### Minimum optical phonon frequency, formation energy and Debye temperature of crystals that contain palladium: calculated values

In the table, calculated values of the minimum optical phonon frequency, formation energy and Debye temperature are given for 18 crystals that contain palladium. The calculations were performed with SevenNet at the SevenNet-0 level.

| crystal | min. optical phonon at Γ (cm⁻¹) | formation energy (eV/atom) | elastic Debye temperature (K) |
|---|---|---|---|
| Ti2PdRuGe4 (Pm) | 79 | -0.5096 | 277.24 |
| PdPtSi (half-Heusler) | 150 | -0.7186 | 251.14 |
| Fe2Ni2PdPt3 (Cmmm) | 44 | -0.1398 | 296.02 |
| NiPd2IrGe2 (P2_1/m) | 50 | -0.4309 | 188.48 |
| NiPdPtRu (Pmmm) | -33 | 0.1251 | 314.34 |
| Co3Pd2 (C2/m) | 107 | 0.0696 | 282.98 |
| Pd3PtSi8 (Pm-3m) | 56 | -0.2926 | 235.52 |
| NiAgPd4Sn2 (Pmmm) | 55 | -0.3426 | 225.78 |
| Ag6AuPd (P4/mmm) | 57 | -0.0524 | 163.95 |
| FeCoNiPd (Pmmm) | 104 | 0.0318 | 329.55 |
| Co2NiPd (Pmmm) | 97 | 0.0966 | 379.17 |
| CoPd3Si8 (Pm-3m) | 11 | -0.3344 | 258.38 |
| MnCoNiPd (Pmm2) | 64 | 0.0286 | 307.23 |
| NiPd (Pmmn) | 91 | 0.0627 | 301.62 |
| Fe3Co2Pd (P-3m1) | 70 | -0.0335 | 351.28 |
| Ni6Pd2SiGe7 (Pm) | 38 | -0.3642 | 259.01 |
| MnNi5PdPt (Pmmm) | 71 | -0.0246 | 334.87 |
| SrCaPd8Sn4 (I422) | 44 | -0.6926 | 175.89 |

A higher Debye temperature is, in most cases, accompanied by a higher formation energy. Not every pair fits. For Ti2PdRuGe4 the Debye temperature is 277.24 K and the formation energy is -0.5096 eV/atom. For Ag6AuPd they are 163.95 K and -0.0524 eV/atom. The formation energy of Ti2PdRuGe4 is lower, although its Debye temperature is higher. For the 6 entries that contain cobalt, the Debye temperature averages 318.10 K. The remaining entries average 251.99 K. The Debye temperature ranges from 163.95 K for Ag6AuPd to 379.17 K for Co2NiPd.

For the tabulated phonon frequencies, a negative sign marks an imaginary value. A structure that shows one or more such values is not stable in its present form.